Calculated values (PBE, VASP) of the defect formation energy, maximum atomic spin moment and density of states near the Fermi level are tabulated for 9 nitrogen interstitials.

\begin{tabular}{lrrrrr}
\hline
crystal & crystal structure & defect & defect formation energy (eV) & max. spin moment of an atom (μB) & DOS within 0.4 eV of the Fermi level (states/eV per atom) \\
\hline
MnTe & NiAs type & N interstitial, cell of 37 atoms & 1.90 & 4.0 & 0.3 \\
TiCrMo2B4 & Amm2 & N interstitial, cell of 25 atoms & 2.27 & 0.5 & 0.5 \\
TiCrN2 & P4/mmm & N interstitial, cell of 33 atoms & 3.89 & 2.0 & 0.5 \\
FeCo2MoP2 & P-62m & N interstitial, cell of 37 atoms & 2.38 & 1.8 & 0.8 \\
Fe & bcc & N interstitial, cell of 33 atoms & 0.29 & 2.3 & 0.9 \\
Fe3N & P6\_322 & N interstitial, cell of 25 atoms & 0.55 & 2.1 & 0.9 \\
FePt3 & P4/mmm & N interstitial, cell of 33 atoms & 2.80 & 3.3 & 1.0 \\
Fe3Pd & Cu3Au type & N interstitial, cell of 33 atoms & -0.65 & 2.7 & 1.1 \\
Ni & R-3m & N interstitial, +1.6\% biaxial strain in the (111) plane, cell of 28 atoms & 0.70 & 0.7 & 1.5 \\
\hline
\end{tabular}

No tendency linking the maximum atomic spin moment to the defect formation energy can be made out from these values. Maximum atomic spin moment: maximum for the N interstitial in MnTe (4.0 μB), minimum for the N interstitial in TiCrMo2B4 (0.5 μB). All defects were taken as neutral. Their energies refer to atoms exchanged with the pure elements.